So far I have finished 18 magnesium vacancies. The table shows their defect formation energy, outward shift of the neighbours and maximum shift of a host atom, all calculated with PET-OMat-S+D3(BJ) in UPET.

```
crystal	crystal structure	defect	defect formation energy (eV)	mean outward shift of neighbours (Å)	max. shift of a host atom (Å)
MgF2	P4_2/mnm	Mg vacancy, +1.5% biaxial strain in the (001) plane, cell of 23 atoms	12.873	0.155	0.16
Mg2GeSnO6	R3	Mg vacancy (site 1 of 2), cell of 39 atoms	8.861	0.099	0.22
MgO	rock salt	Mg vacancy, cell of 31 atoms	8.857	0.088	0.09
Mg2ZnCdO4	Cm	Mg vacancy (site 2 of 2), cell of 31 atoms	8.111	0.362	0.73
MgZn2CdO4	Pm	Mg vacancy, cell of 31 atoms	8.096	0.419	0.97
Mg3ZnO4	C2/m	Mg vacancy (site 1 of 2), cell of 31 atoms	7.838	0.140	0.18
Mg3Zn2O5	R-3m	Mg vacancy (site 2 of 2), cell of 39 atoms	7.680	0.119	0.14
MgZnSi2N4	Pc	Mg vacancy, cell of 31 atoms	6.578	0.119	0.20
MgGeN2	P3m1	Mg vacancy, cell of 35 atoms	6.393	0.011	0.08
Mg2SeS	P-4m2	Mg vacancy, cell of 31 atoms	5.303	-0.273	0.72
MgZnSe2	P3m1	Mg vacancy, cell of 35 atoms	4.542	-0.246	0.28
MgCdSe2	P3m1	Mg vacancy, cell of 35 atoms	4.538	-0.211	0.37
Mg2Cd3Te3Se2	Cm	Mg vacancy (next to 3 Se and 1 Te), cell of 29 atoms	3.933	-0.203	0.40
MgZn2Te3	Imm2	Mg vacancy, cell of 29 atoms	3.130	-0.302	0.39
MgHgTe2	R3m	Mg vacancy, cell of 27 atoms	3.070	-0.328	0.45
Mg3TeSeS	P3m1	Mg vacancy (next to 1 Se and 3 Te), cell of 53 atoms	2.875	-0.315	0.38
Li2MgPb	P6_3/mmc	Mg vacancy, cell of 23 atoms	0.868	-0.152	0.25
MgI2	CdI2 type	Mg vacancy, cell of 26 atoms	0.461	0.024	0.04
```

Among these results, the Mg vacancy in MgI2 has the lowest defect formation energy (0.461 eV) and the Mg vacancy in MgF2 the highest defect formation energy (12.873 eV). On the whole, a larger outward shift of the neighbours is mostly found in the crystals whose defect formation energy is higher. I note an exception in the Mg vacancy in Mg2SeS compared with the Mg vacancy in MgI2: its defect formation energy is higher (5.303 eV versus 0.461 eV), while its outward shift of the neighbours is smaller (-0.273 Å versus 0.024 Å). The Mg vacancy in Mg2GeSnO6 and the Mg vacancy in MgZn2CdO4 break the tendency as well. In my results the Mg vacancy in Mg2GeSnO6 has the higher defect formation energy, 8.861 eV against 8.096 eV for the Mg vacancy in MgZn2CdO4, while its outward shift of the neighbours of 0.099 Å is smaller than the 0.419 Å I obtained for the Mg vacancy in MgZn2CdO4. The 6 crystals that contain oxygen have a mean defect formation energy of 8.241 eV, while the others average 4.547 eV. The defects are neutral, and their energies are for atoms exchanged with the pure elements.